## Crystals of space group Pm and their calculated density and formation energy

The entries in the table are the density and formation energy of 17 crystals of space group Pm, computed with PET-MAD-S 1.6 in UPET.

| crystal | density (g/cm³) | formation energy (eV/atom) |
|---|---|---|
| Pt4Si3Ge | 12.6 | −0.6324 |
| HfTiSiGe | 8.2 | −0.7353 |
| HfTi2WSi4 | 7.9 | −0.6144 |
| Pd2Te2SeS | 7.3 | −0.3129 |
| ZnHg3Se2S2 | 7.1 | −0.3962 |
| Zn2Hg2Te2SeS | 6.7 | −0.4308 |
| In3BN4 | 6.6 | −0.0489 |
| AlGaIn6N8 | 6.5 | −0.3298 |
| LaLuY2N3F3 | 6.3 | −2.7612 |
| BeCd2HgTe4 | 6.2 | −0.4411 |
| Ga4SbAs2P | 5.1 | −0.3802 |
| ScGa2BN4 | 5.0 | −0.8869 |
| Si2Ge3C3 | 4.7 | 0.4401 |
| AlGa7As5P3 | 4.7 | −0.4884 |
| Al2GaN3 | 4.3 | −1.3172 |
| ZrSi4GeN8 | 3.9 | −1.0731 |
| Si2Ge | 3.5 | 0.3865 |

For these crystals, the formation energy and the density appear to be unrelated. The density ranges from 3.5 g/cm³ for Si2Ge to 12.6 g/cm³ for Pt4Si3Ge. We should keep in mind that such calculations do not show whether every one of these crystals can be made. Some are known only on paper.